### Calculation of ionisation energy, electron affinity and minimum direct gap for films that contain germanium

Below, 9 films that contain germanium are listed together with their ionisation energy, electron affinity and minimum direct gap, which were obtained from PBE+D3 calculations in VASP. Prior to these calculations, all structures were relaxed with PBEsol.

```
crystal         crystal structure             film  ionisation energy (eV)  electron affinity (eV)  minimum direct gap (eV)
SiGeO4(110)                I4_1md            4.3 Å                   8.669                   5.544                      3.1
GeSnO4(100)                  Cmmm           12.9 Å                   7.940                   7.130                      0.9
Ge3N4(0001)                P6_3/m            7.7 Å                   5.958                   5.165                      0.8
Si2GeN4(010)               P2_1/m            4.4 Å                   5.911                   5.240                      0.7
Ge2SiN4(010)               P2_1/m            7.6 Å                   5.893                   4.920                      1.0
MgGeN2(100)                Pna2_1           13.8 Å                   4.826                   3.376                      1.5
GeSn(0001)                   R-3m  7.1 Å, H-capped                   4.595                   4.440                      0.2
SiGe2Sn(11-20)                R3m  8.2 Å, H-capped                   4.530                   3.488                      1.2
SnGeSiC(11-20)                R3m            7.5 Å                   4.483                   4.328                      0.3
```

Crystals with a larger electron affinity tend to have a higher ionisation energy as well. One exception is given by SnGeSiC(11-20), whose electron affinity (4.328 eV) is larger than that of MgGeN2(100) (3.376 eV) while its ionisation energy (4.483 eV) is lower than that of MgGeN2(100) (4.826 eV). The ionisation energy ranges from 4.483 eV for SnGeSiC(11-20) to 8.669 eV for SiGeO4(110).